## Table of mean nearest-neighbour distance and longitudinal speed of sound for crystals that contain lithium

The table lists the mean nearest-neighbour distance and longitudinal speed of sound of 14 crystals that contain lithium. All values were calculated with PET-OMat-S in UPET. The results do not establish that all of these crystals can be made. Several may exist only on paper.

```
crystal      structure  mean nearest-neighbour distance (Å)  longitudinal speed of sound (km/s)
Li2S              Pnma                                 2.43                               6.040
Li3TaTe2Se2       Cmm2                                 2.54                               1.962
Li18Si7Ge         P3m1                                 2.53                               6.767
Li2La2Si2Pb     Cmc2_1                                 2.79                               4.181
LiIn         CsCl type                                 2.95                               3.261
Li4Se3S           P3m1                                 2.54                               3.945
Li6SeS2         I4/mmm                                 2.50                               6.062
NaLiMgMn3O8        R3m                                 1.95                               6.590
LiLaSb2O7        I-4m2                                 2.06                               4.986
LiTl2Bi3Se6       C2/m                                 2.98                               2.752
LiScS2            R-3m                                 2.60                               6.125
LiYGe           P6_3mc                                 2.72                               5.348
Li4VO4             I-4                                 1.86                               6.373
Li2TaAsO6           R3                                 1.90                               7.084
```

Crystals with a higher longitudinal speed of sound mostly have a smaller mean nearest-neighbour distance. Compare LiScS2 with LiLaSb2O7. LiScS2 has the higher longitudinal speed of sound of the two, 6.125 km/s against 4.986 km/s. Its mean nearest-neighbour distance is still larger, 2.60 Å against 2.06 Å. This pair is an exception. No crystal in the table exceeds the mean nearest-neighbour distance of LiTl2Bi3Se6, which is 2.98 Å. None falls below that of Li4VO4, which is 1.86 Å.